### Table of density of states near the Fermi level and Fermi velocity for crystals of space group Pmm2

We calculated the density of states near the Fermi level and Fermi velocity of 8 crystals of space group Pmm2 with PW91. The calculations were run in VASP 6.6.1. The results are in the table. The relaxation of the structures was done beforehand, with PBEsol. The mean atomic mass follows from the formula alone. It is not a result of the calculations.

| crystal | DOS within 0.2 eV of the Fermi level (states/eV per atom) | mean Fermi velocity (×10⁵ m/s) | mean atomic mass (u) |
|---|---|---|---|
| KGaSeO | 0.199 | 3.88 | 51 |
| Ni2SiGe | 0.310 | 5.88 | 55 |
| ScTiCu2 | 0.905 | 1.99 | 55 |
| ZrVSiGe | 0.853 | 3.06 | 61 |
| RbGaSeO | 0.208 | 3.94 | 63 |
| CsGaSeO | 0.204 | 3.36 | 74 |
| LiZr2Hf | 1.230 | 2.46 | 92 |
| GaTlSeO | 0.194 | 8.89 | 92 |

Of all the crystals, GaTlSeO has the highest Fermi velocity (8.89 ×10⁵ m/s). ScTiCu2 has the lowest Fermi velocity (1.99 ×10⁵ m/s). There is a trend in the table. Crystals with a higher density of states near the Fermi level tend to have a lower Fermi velocity. An exception is Ni2SiGe. Its density of states near the Fermi level is higher than that of KGaSeO, at 0.310 states/eV per atom against 0.199 states/eV per atom. Its Fermi velocity is higher, though, at 5.88 ×10⁵ m/s against 3.88 ×10⁵ m/s. In the series KGaSeO 3.88 ×10⁵ m/s, RbGaSeO 3.94 ×10⁵ m/s, CsGaSeO 3.36 ×10⁵ m/s, one element moves down its group. The Fermi velocity does not change in one direction only.

Calculations of this kind do not tell us if each crystal can be made. Some of these crystals are only known on paper.